### Table of formation energy and volume per atom for crystals of space group P4/mmm

For 16 crystals of space group P4/mmm, we calculated the formation energy and volume per atom with PBE in VASP 6.6.1, and the results are gathered in the table below.

```
crystal	formation energy (eV/atom)	volume per atom (Å³)
CuPdIr4	0.741	17.1
YCoPb5	0.000	26.9
HfWSi2	-0.176	15.9
Cr3Al4Ni9	-0.290	11.9
CoPdSi4	-0.354	14.4
Al3Co4B2	-0.441	10.2
ScGa5Co	-0.444	16.3
TiAl4Ni15	-0.448	11.3
ZnAl3Pd12	-0.526	14.9
NaLuBiI	-0.875	31.4
Ca3BN3	-1.089	14.9
TiZnBi2O6	-1.562	12.4
NaLiLa2Se4	-1.673	27.5
Ca2VNiO6	-2.218	10.8
Cs2ZrI2F4	-2.339	29.1
Ca2ZrTiO6	-3.103	13.0
```

Knowing the formation energy of a crystal here tells us little about its volume per atom. Among these crystals, NaLuBiI has the largest volume per atom, at 31.4 Å³, and Al3Co4B2 the smallest volume per atom, at 10.2 Å³. The 3 crystals that contain nickel have a mean volume per atom of 11.3 Å³, while the others have a mean of 18.8 Å³.